Calculated outward shift of the neighbours and maximum shift of a host atom for point defects in crystals that contain silicon

Calculated outward shift of the neighbours and maximum shift of a host atom for 8 point defects in crystals that contain silicon are tabulated here. Method: MEAM, program: LAMMPS.

```json
[
  {"crystal": "Si5C3", "crystal structure": "Pm", "defect": "C vacancy (site 2 of 3), cell of 31 atoms", "mean outward shift of neighbours (Å)": -0.206, "max. shift of a host atom (Å)": 1.319},
  {"crystal": "Si4C", "crystal structure": "R3m", "defect": "Si vacancy (site 8 of 8), cell of 29 atoms", "mean outward shift of neighbours (Å)": -0.220, "max. shift of a host atom (Å)": 0.442},
  {"crystal": "Si3C", "crystal structure": "P3m1", "defect": "Si vacancy (site 5 of 6), −0.5% biaxial strain in the (0001) plane, cell of 31 atoms", "mean outward shift of neighbours (Å)": -0.188, "max. shift of a host atom (Å)": 0.363},
  {"crystal": "Si5C", "crystal structure": "P3m1", "defect": "Si vacancy (site 1 of 5), cell of 23 atoms", "mean outward shift of neighbours (Å)": 0.023, "max. shift of a host atom (Å)": 0.259},
  {"crystal": "SiC", "crystal structure": "Imm2", "defect": "Si-on-C antisite (site 1 of 3), cell of 30 atoms", "mean outward shift of neighbours (Å)": 0.118, "max. shift of a host atom (Å)": 0.183},
  {"crystal": "Si2C3", "crystal structure": "I-4m2", "defect": "C vacancy (site 4 of 4), cell of 49 atoms", "mean outward shift of neighbours (Å)": -0.168, "max. shift of a host atom (Å)": 0.168},
  {"crystal": "Si13C3", "crystal structure": "Pm", "defect": "Si vacancy (site 4 of 13), cell of 31 atoms", "mean outward shift of neighbours (Å)": 0.014, "max. shift of a host atom (Å)": 0.086},
  {"crystal": "Si7C", "crystal structure": "P-4m2", "defect": "Si vacancy (site 3 of 4), cell of 31 atoms", "mean outward shift of neighbours (Å)": 0.037, "max. shift of a host atom (Å)": 0.037}
]
```

The outward shift of the neighbours tends to fall as the maximum shift of a host atom rises, with some exceptions. The comparison between the Si vacancy in Si5C and the C vacancy in Si2C3 breaks the pattern. The maximum shift of a host atom is 0.259 Å for the Si vacancy in Si5C and 0.168 Å for the C vacancy in Si2C3, but the outward shift of the neighbours of the Si vacancy in Si5C, 0.023 Å, is larger than the -0.168 Å found for the C vacancy in Si2C3. Of all entries, the C vacancy in Si5C3 has the largest maximum shift of a host atom at 1.319 Å, while the Si vacancy in Si7C has the smallest at 0.037 Å.